**Formation energy and volume per atom of crystals of space group P6/mmm**

The table we put together listed the formation energy and volume per atom of 12 crystals of space group P6/mmm, all calculated with SevenNet-l3i5 in SevenNet.

| crystal | formation energy (eV/atom) | volume per atom (Å³) |
|---|---|---|
| LaRu3Pb2 | 0.192 | 21.5 |
| AgBi2 | 0.181 | 29.1 |
| CoSi2 | 0.168 | 11.5 |
| FeSn | −0.041 | 18.0 |
| CaCu5 | −0.121 | 15.1 |
| PtPb | −0.127 | 24.1 |
| NaRu3Si2 | −0.129 | 16.3 |
| GdCo5 | −0.136 | 13.9 |
| GdNi5 | −0.345 | 13.6 |
| ZrCo3B2 | −0.591 | 10.4 |
| NbB2 | −0.702 | 9.4 |
| ZrB2 | −0.996 | 10.4 |

There was a rough trend: a higher formation energy tended to come with a larger volume per atom. One exception was CoSi2 against NaRu3Si2. CoSi2 had the higher formation energy (0.168 eV/atom against −0.129 eV/atom), yet its volume per atom was smaller, 11.5 Å³ against 16.3 Å³. We saw the same thing again with FeSn and PtPb. Of the two, FeSn had the higher formation energy (−0.041 eV/atom versus −0.127 eV/atom), and still it had the smaller volume per atom, 18.0 Å³ versus 24.1 Å³.